Point defects in crystals that contain sulfur: maximum shift of a host atom, density of states near the Fermi level and outward shift of the neighbours

18 point defects in crystals that contain sulfur listed. Their maximum shift of a host atom, density of states near the Fermi level and outward shift of the neighbours were calculated with PBE+D3(BJ), run in the unnamed plane-wave code.

```
crystal      crystal structure                                                                              defect  max. shift of a host atom (Å)  DOS within 0.4 eV of the Fermi level (states/eV per atom)  mean outward shift of neighbours (Å)
TiPtS4                   P-3m1                                                        Pt vacancy, cell of 23 atoms                            0.6                                                        0.4                                 -0.13
Pd2Te2SeS                 P3m1                                         Pd vacancy (next to 6 Te), cell of 35 atoms                            0.4                                                        0.5                                 -0.13
TiReMo2S8                 Pmm2                                    S-on-Mo antisite (site 2 of 2), cell of 24 atoms                            0.1                                                        0.4                                  0.07
Nb2W2Se7S                 P3m1                                          Nb vacancy (site 1 of 2), cell of 47 atoms                            0.1                                                        0.3                                  0.00
VMoTe2S2                  P3m1                                         Te vacancy (next to 3 Mo), cell of 23 atoms                            0.1                                                        0.5                                 -0.06
TiNbS4                   P-6m2                                                        Ti vacancy, cell of 23 atoms                            0.4                                                        0.6                                 -0.38
Zr3TiSe7S                 P3m1                                          Se vacancy (site 3 of 7), cell of 35 atoms                            0.3                                                        0.3                                  0.26
VWS4                      Amm2  S vacancy (next to 3 V), −3% biaxial strain in the (10-10) plane, cell of 23 atoms                            0.5                                                        0.2                                  0.17
TaW2SnSe3S5               P3m1                                         Se vacancy (next to 3 Ta), cell of 47 atoms                            0.4                                                        0.3                                  0.16
ZrTi2Se5S                 P3m1                                                         S vacancy, cell of 35 atoms                            0.0                                                        0.4                                  0.02
HfTeS                     P3m1                                    Te-on-S antisite (site 3 of 4), cell of 36 atoms                            0.2                                                        0.3                                  0.13
TaWSe2S2                  P3m1                                          Se vacancy (next to 3 W), cell of 23 atoms                            0.1                                                        0.4                                 -0.06
TaSnS4                    P2/m                                 S vacancy (next to 2 Sn and 1 Ta), cell of 23 atoms                            0.5                                                        0.3                                  0.04
NbMoSe2S2                 P3m1                                          S vacancy (next to 3 Mo), cell of 23 atoms                            0.1                                                        0.5                                 -0.01
Hf3TeSe4S                 P3m1                                                  Se-on-S antisite, cell of 36 atoms                            0.0                                                        0.1                                  0.03
Ta2PdSe3S3                  Cm                                 Ta vacancy (next to 3 S and 4 Se), cell of 26 atoms                            0.6                                                        0.3                                  0.08
TaMoS4                   P-6m2                Ta vacancy, +1% biaxial strain in the (0001) plane, cell of 23 atoms                            0.1                                                        0.3                                  0.03
VWSeS3                    P3m1                                                   S-on-W antisite, cell of 24 atoms                            0.1                                                        0.5                                  0.05
```

The outward shift of the neighbours of the Se vacancy in Zr3TiSe7S is the largest here, 0.26 Å. That of the Ti vacancy in TiNbS4 is the smallest, -0.38 Å. As outward shift of the neighbours goes up, density of states near the Fermi level mostly goes down. A few rows do not fit. The S-on-Mo antisite in TiReMo2S8 and the Nb vacancy in Nb2W2Se7S go against this. Outward shift of the neighbours: 0.07 Å for the S-on-Mo antisite in TiReMo2S8, 0.00 Å for the Nb vacancy in Nb2W2Se7S. Density of states near the Fermi level: 0.4 states/eV per atom for the S-on-Mo antisite in TiReMo2S8, 0.3 states/eV per atom for the Nb vacancy in Nb2W2Se7S. So the S-on-Mo antisite in TiReMo2S8 has the larger outward shift of the neighbours but the higher density of states near the Fermi level. The Se vacancy in Zr3TiSe7S also goes against the trend when compared with the Se-on-S antisite in Hf3TeSe4S. Its outward shift of the neighbours is larger (0.26 Å vs. 0.03 Å). Yet its density of states near the Fermi level is higher (0.3 states/eV per atom vs. 0.1 states/eV per atom).